# Table of volume per atom, formation energy and density for crystals of space group Pmm2 that contain silicon

With PBE in VASP, we calculate the volume per atom, formation energy and density of 9 crystals of space group Pmm2 that contain silicon and list them below. The formula fixes the mean atomic mass, so no calculation enters it.

| crystal | mean atomic mass (u) | volume per atom (Å³) | formation energy (eV/atom) | density (g/cm³) |
|---|---|---|---|---|
| ZrHfTiSiO8 | 39 | 17.87 | -3.0580 | 3.668 |
| ZrTiSi2 | 49 | 16.39 | -0.5149 | 4.947 |
| Zr2TiVSi4 | 49 | 15.95 | -0.4336 | 5.123 |
| Zr3HfTi4Si8 | 54 | 16.49 | -0.5069 | 5.466 |
| Zr3Ti4TaSi8 | 54 | 16.08 | -0.4792 | 5.619 |
| Zr2TiNbSi4 | 54 | 16.68 | -0.4812 | 5.419 |
| Si5Sn3 | 62 | 25.81 | 0.1607 | 3.994 |
| Zr2TiTaSi4 | 65 | 16.67 | -0.4503 | 6.519 |
| Ni2PtSi | 85 | 12.26 | -0.3371 | 11.529 |

The formation energy ranges from -3.0580 eV/atom for ZrHfTiSiO8 to 0.1607 eV/atom for Si5Sn3. Crystals with a higher mean atomic mass mostly have a higher formation energy as well. The tendency fails for Zr3HfTi4Si8 against Zr2TiVSi4: the mean atomic mass of Zr3HfTi4Si8 is higher (54 u versus 49 u), and still its formation energy is lower (-0.5069 eV/atom versus -0.4336 eV/atom). No steady trend in the formation energy appears down the group: Zr2TiVSi4 -0.4336 eV/atom, Zr2TiNbSi4 -0.4812 eV/atom, Zr2TiTaSi4 -0.4503 eV/atom.